# Crystals of three elements: effective electron mass, effective hole mass and minimum direct gap

Below you will find 9 crystals of three elements, each with its effective electron mass, effective hole mass and minimum direct gap. These numbers were calculated, not measured: the method is mBJ, and the program is VASP. The crystal structures themselves come from an earlier relaxation with PBEsol, a separate method.

```
crystal  structure  electron mass (mₑ)  hole mass (mₑ)  minimum direct gap (eV)
Al3As2P       P3m1                0.36             0.3                     2.95
Al7InN8         Cm                0.37             1.2                     3.55
ZnSnS2          Pm                0.38             0.6                     1.91
HfSiC2      P6_3mc                0.40             0.6                     1.77
MgAl2C2      P-3m1                0.41             0.7                     3.71
SiCO4         Cmmm                0.45             1.9                     3.26
MgIn2S4     spinel                0.47             0.9                     3.01
Mg2SnS3      P-3m1                0.50             0.6                     2.22
CsAgF2      P4/mmm                0.62             2.6                     4.81
```

Of all the crystals in the table, CsAgF2 has the largest minimum direct gap, 4.81 eV, and HfSiC2 has the smallest, 1.77 eV. As a general tendency, the effective hole mass is larger where the minimum direct gap is larger.

The trend is not followed by Al3As2P and ZnSnS2. The minimum direct gap of Al3As2P is larger (2.95 eV, against 1.91 eV for ZnSnS2), while the effective hole mass of Al3As2P, at 0.3 mₑ, is smaller than the 0.6 mₑ of ZnSnS2. Likewise, MgAl2C2 has a larger minimum direct gap than SiCO4 (3.71 eV and 3.26 eV), and still its effective hole mass (0.7 mₑ) is smaller than that of SiCO4 (1.9 mₑ).